Table of maximum zone-centre phonon frequency without LO shift, bulk modulus and Young's modulus for crystals of space group C2/m that contain silicon

We ran MACE-MPA-0 calculations in MACE for 10 crystals of space group C2/m that contain silicon. The table shows the resulting maximum zone-centre phonon frequency without LO shift, bulk modulus and Young's modulus.

| crystal | max. phonon at Γ, no LO shift (cm⁻¹) | bulk modulus (GPa) | Young's modulus (GPa) |
|---|---|---|---|
| CoNi4Si10 | 342.56 | 176.4 | 153 |
| Co3Ni2Si10 | 359.62 | 190.5 | 182 |
| Co3Pd2Si10 | 361.80 | 173.2 | 137 |
| Co3Pt2Si10 | 373.53 | 169.8 | 128 |
| Co4IrSi10 | 375.61 | 178.2 | 147 |
| SrHfNi4Si4 | 375.74 | 121.0 | 151 |
| CaZrCo4Si4 | 395.55 | 151.8 | 206 |
| ZrTaCo4Si4 | 492.50 | 207.7 | 287 |
| TiSiSn2O8 | 777.35 | 201.9 | 278 |
| Mg2SiSn2O8 | 796.07 | 105.2 | 118 |

- A higher bulk modulus mostly goes with a higher Young's modulus here.
- Co4IrSi10 breaks the pattern when set beside CaZrCo4Si4. Its bulk modulus is higher (178.2 GPa against 151.8 GPa). Its Young's modulus, however, is lower (147 GPa against 206 GPa).
- Along Co3Ni2Si10 182 GPa, Co3Pd2Si10 137 GPa, Co3Pt2Si10 128 GPa, every step down the group gives a lower value of Young's modulus.
- ZrTaCo4Si4 has the highest Young's modulus here (287 GPa). Mg2SiSn2O8 has the lowest (118 GPa).